The following table gathers 10 crystals of three elements, together with their maximum atomic spin moments as calculated at the vdW-DF2 level in SIESTA 5.4.2. The crystal structures used here had been relaxed beforehand with rev-vdW-DF2. Keep in mind that the mean atomic mass needs no calculation at all: the formula alone determines it.

| crystal | mean atomic mass (u) | max. spin moment of an atom (μB) |
|---|---|---|
| Mn2SbP2 (P6_3/mmc) | 58.7 | 2.19 |
| VWSe4 (P-6m2) | 91.8 | 1.02 |
| Cr2TeSe2 (R3m) | 77.9 | 3.25 |
| V2TeSe2 (R3m) | 77.5 | 2.29 |
| ZrVSe4 (P-6m2) | 76.3 | 1.17 |
| LiFeI4 (C2/m) | 95.1 | 3.51 |
| ReSnS4 (P3m1) | 72.2 | 0.74 |
| VReSe4 (P-6m2) | 92.2 | 0.79 |
| Ni3BrCl5 (Cm) | 48.1 | 1.44 |
| NbFeS4 (P-6m2) | 46.2 | 1.58 |

If you compare the maximum atomic spin moment with the mean atomic mass, you will not find a consistent pattern in this table. The maximum atomic spin moment ranges from 0.74 μB for ReSnS4 up to 3.51 μB for LiFeI4.